Distance to the site's neighbours and maximum gap near the Fermi level of point defects in crystals that contain tellurium from calculation

We calculate the distance to the site's neighbours and maximum gap near the Fermi level of 7 point defects in crystals that contain tellurium with r2SCAN, using VASP, and collect the results in the table below.

| crystal | crystal structure | defect | mean distance to neighbours (Å) | max. gap near the Fermi level (eV) |
|---|---|---|---|---|
| ZnTe | I-4m2 | 25% Cl, +1.2% biaxial strain in the (001) plane | 2.628 | 1.41 |
| ScSb3Te2Se4 | – | Ge-doped, sheet, cell of 20 atoms | 3.000 | 1.06 |
| Zn2TeSe | R3m | Bi-doped, cell of 28 atoms | 2.651 | 1.05 |
| ZnCdTe2 | R3m | 25% I | 2.888 | 0.81 |
| GaTlTe2 | I4/mcm | Cd-doped, cell of 32 atoms | 2.849 | 0.71 |
| MoTe2 | – | 12.5% As, sheet | 2.530 | 0.55 |
| InTe | I4/mcm | 25% Al | 2.654 | 0.29 |

The distance to the site's neighbours ranges from 2.530 Å for MoTe2 with 12.5% As up to 3.000 Å for Ge-doped ScSb3Te2Se4. In this table the distance to the site's neighbours does not follow the maximum gap near the Fermi level in any clear way.